## Table: change in volume per atom, maximum gap near the Fermi level and distance to the site's neighbours of point defects in crystals that contain mercury

The following 12 point defects in crystals that contain mercury were calculated with PBE in GPAW. The table gives their change in volume per atom, maximum gap near the Fermi level and distance to the site's neighbours.

| crystal | crystal structure | defect | change in volume (%) | max. gap near the Fermi level (eV) | mean distance to neighbours (Å) |
|---|---|---|---|---|---|
| CuHgSBr | Pmma | 25% Se | −0.557 | 0.293 | 2.47 |
| Zn3HgS4 | P3m1 | 6.25% Br, +0.75% biaxial strain in the (0001) plane | 2.542 | 0.594 | 2.85 |
| Zn2Cd2HgS5 | R3m | Te-doped, cell of 30 atoms | 2.381 | 0.700 | 2.70 |
| ZnCdHgS3 | P3m1 | 16.7% Ag | −0.728 | 0.378 | 2.52 |
| Ga2HgSe4 | I-4 | 25% Ti | 1.963 | 1.023 | 2.47 |
| CdHgTeS | Pmm2 | Bi-doped, cell of 32 atoms | 1.888 | 0.285 | 2.90 |
| ZnHgSeS | R3m | 14.3% Cl | 2.436 | 0.221 | 2.85 |
| MnHgTe2 | P-4m2 | Al-doped, cell of 32 atoms | −0.684 | 0.701 | 2.68 |
| ZnCd2HgTe4 | I-4 | Bi-doped, cell of 32 atoms | 2.592 | 0.522 | 3.06 |
| MgZn2HgSe4 | Pmm2 | S-doped, cell of 32 atoms | −0.888 | 0.772 | 2.50 |
| Cd2HgSeS2 | P3m1 | Al-doped, cell of 24 atoms | −1.015 | 0.406 | 2.41 |
| Cd2HgS3 | Imm2 | Sb-doped, cell of 30 atoms | 2.111 | 0.215 | 2.74 |

The distance to the site's neighbours mostly increases along with the change in volume per atom, with some exceptions. Compare Te-doped Zn2Cd2HgS5 and Bi-doped CdHgTeS: the change in volume per atom is 2.381 % for Te-doped Zn2Cd2HgS5 and 1.888 % for Bi-doped CdHgTeS, so Te-doped Zn2Cd2HgS5 has the larger change in volume per atom. Its distance to the site's neighbours is nevertheless smaller, at 2.70 Å against 2.90 Å. The largest and smallest values of change in volume per atom are found for Bi-doped ZnCd2HgTe4 (2.592 %) and Al-doped Cd2HgSeS2 (−1.015 %) respectively.